## Table of formation energy and volume per atom for crystals that contain rhodium

The table below lists the formation energy and volume per atom of 13 crystals that contain rhodium, as calculated with PET-OMAD-S in UPET 0.3.1.

```json
[
  {"crystal": "HfInRh2", "structure": "Heusler", "formation energy (eV/atom)": -0.7645, "volume per atom (Å³)": 16.4},
  {"crystal": "HfGaRh", "structure": "P-62m", "formation energy (eV/atom)": -0.8394, "volume per atom (Å³)": 16.3},
  {"crystal": "LiPtRhBi", "structure": "F-43m", "formation energy (eV/atom)": -0.2311, "volume per atom (Å³)": 16.1},
  {"crystal": "HfRhSiP", "structure": "P4/nmm", "formation energy (eV/atom)": -0.8409, "volume per atom (Å³)": 15.3},
  {"crystal": "TiRh", "structure": "WC type", "formation energy (eV/atom)": -0.5079, "volume per atom (Å³)": 14.6},
  {"crystal": "Ti2Zn5Rh", "structure": "I4/mmm", "formation energy (eV/atom)": -0.2731, "volume per atom (Å³)": 14.2},
  {"crystal": "TiCuRhW", "structure": "P4mm", "formation energy (eV/atom)": -0.1686, "volume per atom (Å³)": 14.1},
  {"crystal": "Rh2P", "structure": "antifluorite", "formation energy (eV/atom)": -0.8239, "volume per atom (Å³)": 13.7},
  {"crystal": "LiAl2Rh", "structure": "Heusler", "formation energy (eV/atom)": -0.6991, "volume per atom (Å³)": 13.3},
  {"crystal": "Al2RhRu", "structure": "P4/mmm", "formation energy (eV/atom)": -0.8973, "volume per atom (Å³)": 13.1},
  {"crystal": "CuRh3", "structure": "P-6m2", "formation energy (eV/atom)": 0.0542, "volume per atom (Å³)": 13.1},
  {"crystal": "CuRh", "structure": "P3m1", "formation energy (eV/atom)": 0.0543, "volume per atom (Å³)": 12.6},
  {"crystal": "BeAl2Rh3", "structure": "P-3m1", "formation energy (eV/atom)": -0.9518, "volume per atom (Å³)": 12.3}
]
```

The formation energy is highest for CuRh, at 0.0543 eV/atom, and lowest for BeAl2Rh3, at −0.9518 eV/atom. In this table, the volume per atom and the formation energy show no clear relation. A mean formation energy of −0.0200 eV/atom is found for the 3 crystals that contain copper, compared with −0.6829 eV/atom for the rest.